Calculated maximum shift of a host atom and outward shift of the neighbours for point defects in crystals that contain niobium

I calculated the maximum shift of a host atom and outward shift of the neighbours for 11 point defects in crystals that contain niobium with PET-OMAD-S, using UPET 0.3.1, and put the results in the table below.

| crystal | crystal structure | defect | max. shift of a host atom (Å) | mean outward shift of neighbours (Å) |
|---|---|---|---|---|
| Ti2TaNbC4 | P2/m | Nb vacancy, cell of 31 atoms | 0.07 | 0.020 |
| NbW2Si6 | C222 | W-on-Nb antisite, cell of 36 atoms | 0.02 | -0.013 |
| Nb2W3 | I4/mmm | W vacancy (next to 8 W), cell of 24 atoms | 0.03 | -0.027 |
| Ta6Nb | R-3 | Ta-on-Nb antisite, cell of 35 atoms | 0.02 | 0.011 |
| Nb3CN2 | P-6m2 | Nb vacancy (next to 3 C and 3 N), cell of 23 atoms | 0.13 | 0.109 |
| TaNbC2 | Pmma | Nb vacancy, cell of 31 atoms | 0.08 | 0.025 |
| NbRu3O8 | Cmmm | Ru vacancy (site 2 of 2), cell of 23 atoms | 0.21 | 0.044 |
| NbW2 | I4/mmm | W-on-Nb antisite, cell of 27 atoms | 0.02 | -0.019 |
| HfTi2NbN4 | C2/m | Ti-on-Nb antisite, cell of 32 atoms | 0.06 | -0.051 |
| Ti3NbB4 | Pm | Nb-on-Ti antisite (site 2 of 3), −2.4% biaxial strain in the (010) plane, cell of 32 atoms | 0.02 | 0.017 |
| ZrTiNbN3 | Imm2 | Ti vacancy, cell of 29 atoms | 0.12 | 0.092 |

The largest outward shift of the neighbours here belongs to the Nb vacancy in Nb3CN2, at 0.109 Å. The smallest outward shift of the neighbours belongs to the Ti-on-Nb antisite in HfTi2NbN4, at -0.051 Å. Broadly, the crystals with a larger maximum shift of a host atom are the ones with a larger outward shift of the neighbours, though there are exceptions. It doesn't hold for the Ti-on-Nb antisite in HfTi2NbN4 and the Ta-on-Nb antisite in Ta6Nb. With 0.06 Å against 0.02 Å, the Ti-on-Nb antisite in HfTi2NbN4 has the larger maximum shift of a host atom of the two, yet its outward shift of the neighbours (-0.051 Å) is smaller than that of the Ta-on-Nb antisite in Ta6Nb (0.011 Å). The W vacancy in Nb2W3 also goes against the trend when compared with the Nb-on-Ti antisite in Ti3NbB4. Its maximum shift of a host atom is larger at 0.03 Å against 0.02 Å, while its outward shift of the neighbours is smaller at -0.027 Å against 0.017 Å. Split the table by whether the crystals contain tungsten: the 3 that do average -0.020 Å in outward shift of the neighbours, the others 0.033 Å.